Below are elastic constant C11, Poisson's ratio and elastic constant C13 of 9 crystals that contain hydrogen. All values come from SevenNet-0 calculations in SevenNet.

```
crystal     structure  C11 (GPa)  Poisson's ratio  C13 (GPa)
Al3GaH12         R-3m      56.81           0.1886       9.36
GaIn3H12         R-3m      40.77           0.2113       8.78
K2MgH4         I4/mmm      61.66           0.2349      18.77
CsRb3H2Br2     I4/mmm      39.32           0.2481      22.35
K2ZnH4         I4/mmm      49.09           0.2588      20.96
NdHS           P4/nmm     159.34           0.2986      67.44
LuHS           P4/nmm     173.39           0.2999      60.64
BaAlGaH2O3      P-62c     125.04           0.3187      47.17
CsKHfH6O6          R3      40.34           0.3691      29.27
```

- A higher elastic constant C13 generally goes with a higher Poisson's ratio in this set.
- Against this tendency, NdHS has a higher elastic constant C13 than CsKHfH6O6 (67.44 GPa against 29.27 GPa) and still a lower Poisson's ratio (0.2986 against 0.3691).
- The Poisson's ratio ranges from 0.1886 for Al3GaH12 to 0.3691 for CsKHfH6O6.